The table below lists the electron affinity and band gap of 7 films with (100) faces, calculated with r2SCAN in VASP.

| crystal | crystal structure | film | electron affinity (eV) | band gap (eV) |
|---|---|---|---|---|
| ZrSO(100) | P4/nmm | 7.2 Å | 3.9 | 2.20 |
| CaLaAlO4(100) | I4mm | 9.3 Å | 1.4 | 3.17 |
| In2CuAsSe2(100) | I-4m2 | 8.4 Å | 4.4 | 0.33 |
| GaIn2SbAs2(100) | Imm2 | 6.5 Å | 4.5 | 0.63 |
| Si3Sn(100) | Pmn2_1 | 4.0 Å, H-capped | 3.0 | 2.23 |
| Ga2Te5(100) | I4/m | 7.9 Å | 4.1 | 1.51 |
| SnSiO4(100) | Pmn2_1 | 7.4 Å | 5.6 | 1.07 |

Where the band gap is larger, the electron affinity is in most cases smaller. Compared with In2CuAsSe2(100), SnSiO4(100) has the larger band gap (1.07 eV against 0.33 eV), but its electron affinity, 5.6 eV, is larger than the 4.4 eV of In2CuAsSe2(100). At 5.6 eV, the electron affinity of SnSiO4(100) is the largest in the table, while CaLaAlO4(100) has the smallest, 1.4 eV.